For 8 crystals that contain nickel, we calculated the formation energy and mean nearest-neighbour distance with PBEsol, using VASP 6.6.1. The results are collected in the table. Keep in mind that the mean atomic mass is given by the formula. It is not an output of the calculations.

| crystal | structure | mean atomic mass (u) | formation energy (eV/atom) | mean nearest-neighbour distance (Å) |
|---|---|---|---|---|
| In8NiAg3 | C2 | 108.4 | −0.0685 | 2.781 |
| NiSnSb | Pmn2_1 | 99.7 | −0.2272 | 2.533 |
| NiPtSiGe | Pmc2_1 | 88.6 | −0.5246 | 2.342 |
| Co2NiPtGe4 | Pm | 82.8 | −0.3735 | 2.359 |
| Ce2NiSi3 | P-6m2 | 70.5 | −0.7485 | 2.554 |
| NiCu6 | C2/m | 62.9 | 0.0027 | 2.491 |
| Ni4WMo3S16 | C2 | 50.8 | −0.4472 | 2.271 |
| NaNiO2 | R-3m | 28.4 | −1.1832 | 2.058 |

- If you compare the mean nearest-neighbour distance and the mean atomic mass column, you will see that a larger mean nearest-neighbour distance mostly goes with a higher mean atomic mass.
- One exception is Ce2NiSi3, whose mean nearest-neighbour distance of 2.554 Å is larger than the 2.342 Å of NiPtSiGe, whilst its mean atomic mass, 70.5 u, is lower than 88.6 u.
- The mean nearest-neighbour distance ranges from 2.058 Å for NaNiO2 to 2.781 Å for In8NiAg3.